Crystals that contain platinum: density, volume per atom and formation energy

We run PBEsol calculations in Quantum ESPRESSO on 10 crystals that contain platinum and collect their density, volume per atom and formation energy in the table below. The mean atomic mass in the table doesn't come from the calculations. We get it straight from the formula.

| crystal | mean atomic mass (u) | density (g/cm³) | volume per atom (Å³) | formation energy (eV/atom) |
|---|---|---|---|---|
| Cs2Pt3S4 (Fmmm) | 108.81 | 6.90 | 26.187 | -0.788 |
| Al5NiCuPt2 (P3m1) | 71.92 | 7.41 | 16.113 | -0.480 |
| NbPt4MoSi6 (Pm) | 94.81 | 10.66 | 14.764 | -0.719 |
| Pt2BiP3 (P2_1) | 115.34 | 10.81 | 17.722 | -0.457 |
| AlCuPtRu2 (I4mm) | 97.55 | 12.25 | 13.225 | -0.105 |
| PtS (rock salt) | 113.57 | 12.28 | 15.363 | -0.060 |
| Co2Ni2Pt (R3m) | 86.07 | 12.29 | 11.625 | 0.052 |
| Fe2CoNi3Pt2 (Pmm2) | 92.11 | 12.83 | 11.918 | -0.139 |
| ScZrPt4 (F-43m) | 152.75 | 14.90 | 17.027 | -0.889 |
| LiPt7 (Fm-3m) | 171.56 | 19.62 | 14.521 | -0.248 |

If we compare any two crystals, the one with the higher formation energy most often has the smaller volume per atom. Not every pair follows it. Pt2BiP3 has a formation energy of -0.457 eV/atom and NbPt4MoSi6 one of -0.719 eV/atom, but the volume per atom of Pt2BiP3 is 17.722 Å³, which is larger than the 14.764 Å³ of NbPt4MoSi6.